# Calculated lattice parameter b, transverse speed of sound and lattice parameter c for crystals of space group Fmm2 that contain sulfur

For 9 crystals of space group Fmm2 that contain sulfur, the lattice parameter b, transverse speed of sound and lattice parameter c were computed at the PBEsol level with VASP. The table gives the results.

```
crystal        b (Å)  transverse speed of sound (km/s)  c (Å)
MgCu2SiSe2S2   7.806                               2.5  10.43
Mg2Hg2SeS3     8.332                               1.7  11.44
GaCd2AgSe2S2   8.333                               1.8  11.35
GaAgHg2Se2S2   8.356                               1.6  11.47
Mg2Hg2Se3S     8.515                               1.6  11.72
Mg2ZnHgTe2S2   8.620                               1.8  11.78
Na4Mg2SeS3     8.870                               2.5  12.90
Na4Mg2Se3S     9.031                               2.1  13.21
CsRbPt3S4     10.872                               1.2  13.28
```

The transverse speed of sound and the lattice parameter c show no clear relation in this table. The mean transverse speed of sound is 2.0 km/s for the 6 crystals that contain magnesium and 1.5 km/s for the remaining ones.